### Calculated densities of states near the Fermi level of crystals that contain germanium

In this section I turn to 9 crystals that contain germanium. Their densities of states near the Fermi level, as listed below, come from calculations with r2SCAN+SOC that I carried out in the unnamed plane-wave code. Before these calculations, I relaxed the structures with a different method, PBEsol. The mean atomic mass is derived from the formula of each crystal and not from the calculations.

| crystal | structure | mean atomic mass (u) | DOS within 0.2 eV of the Fermi level (states/eV per atom) |
|---|---|---|---|
| TiGe | I-4m2 | 60.2 | 0.298 |
| TaW2Si3Ge3 | Cm | 94.5 | 0.233 |
| SiGe | I-4m2 | 50.4 | 0.335 |
| Au6GeSn | Pmm2 | 171.6 | 0.267 |
| VW2SiGe5 | Cm | 90.0 | 0.328 |
| HfTi3Si3Ge | Pm | 59.9 | 0.330 |
| Pt4SiGe | C2/m | 146.8 | 0.251 |
| RhGe | Pnma | 87.8 | 0.413 |
| Ti3NbSi3Ge | Pm | 49.2 | 0.530 |

Of the crystals in the table, Ti3NbSi3Ge has the highest density of states near the Fermi level, 0.530 states/eV per atom, and TaW2Si3Ge3 the lowest, 0.233 states/eV per atom. There is a tendency, though not a strict one, for the density of states near the Fermi level to decrease as the mean atomic mass increases. Consider Au6GeSn and TaW2Si3Ge3. The mean atomic mass is 171.6 u for Au6GeSn and 94.5 u for TaW2Si3Ge3, so Au6GeSn has the higher mean atomic mass. Its density of states near the Fermi level, however, is higher: 0.267 states/eV per atom, as against 0.233 states/eV per atom. Averaged over the 3 crystals that contain titanium, the density of states near the Fermi level is 0.386 states/eV per atom. For the remaining crystals the mean is 0.304 states/eV per atom.